**The defect formation energy, outward shift of the neighbours and maximum shift of a host atom of barium vacancies**

The following table summarises the defect formation energy, outward shift of the neighbours and maximum shift of a host atom obtained so far for 8 barium vacancies. Every value comes from a calculation with r2SCAN, run in the unnamed code.

```
crystal     crystal structure                                      defect  defect formation energy (eV)  mean outward shift of neighbours (Å)  max. shift of a host atom (Å)
BaSi2                  P4_332                Ba vacancy, cell of 47 atoms                         3.120                                −0.007                          0.114
BaY2O4                 spinel                Ba vacancy, cell of 27 atoms                         9.125                                 0.100                          0.128
Ba2GaSnP               P2_1/m  Ba vacancy (3-fold site), cell of 29 atoms                         4.580                                 0.085                          0.136
Ba2TiNbO6              P4/mmm                Ba vacancy, cell of 29 atoms                         4.112                                 0.051                          0.171
BaSr3                   Fm-3m                Ba vacancy, cell of 31 atoms                         0.901                                −0.196                          0.196
BaZnSnSb2              Cmc2_1                Ba vacancy, cell of 29 atoms                         3.169                                −0.035                          0.219
Ba3Ti2TaO9              P-3m1  Ba vacancy (site 1 of 2), cell of 29 atoms                         4.198                                 0.026                          0.225
BaAg2O2              I4_1/amd                Ba vacancy, cell of 29 atoms                         6.853                                 0.477                          0.477
```

There is a general tendency for the outward shift of the neighbours to be larger where the defect formation energy is higher, even if not every crystal follows it. Against this trend, the Ba vacancy in BaY2O4 combines a higher defect formation energy than the Ba vacancy in BaAg2O2 (9.125 eV versus 6.853 eV) with an outward shift of the neighbours that is smaller (0.100 Å versus 0.477 Å). Among these crystals, the Ba vacancy in BaAg2O2 has the largest outward shift of the neighbours, at 0.477 Å, while the Ba vacancy in BaSr3 has the smallest, at −0.196 Å. The defect energies are for neutral defects, taking the pure elements as the reservoir for the atoms that are added or removed.